## Values of Fermi velocity and volume per atom for crystals of three elements

Listed here are the Fermi velocity and volume per atom of 13 crystals of three elements. Each value was computed with PBE in SIESTA 5.4.2.

```
crystal,structure,mean Fermi velocity (×10⁵ m/s),volume per atom (Å³)
Li2InCu,Heusler,10.453,15.6
CdHgO2,P4/mmm,3.385,14.2
InCo2Ge,Heusler,4.615,14.0
HfMoP2,Imm2,3.093,16.3
Ti2SiGe,Pmmm,3.604,15.6
AlNi2Ag,F-43m,5.344,13.3
Ca2AgSn,Amm2,4.369,28.1
HgRuP2,R3m,3.710,21.4
Mn2ZnCd,P4/mmm,3.323,15.7
Al2CuAg,P4/mmm,9.314,15.3
AlInP2,R-3m,5.624,19.0
AgPtW2,Pmm2,3.995,16.0
Al2CdCu,P-3m1,9.955,19.3
```

The volume per atom is largest for Ca2AgSn (28.1 Å³) and smallest for AlNi2Ag (13.3 Å³). Knowing the Fermi velocity of a crystal here says little about its volume per atom.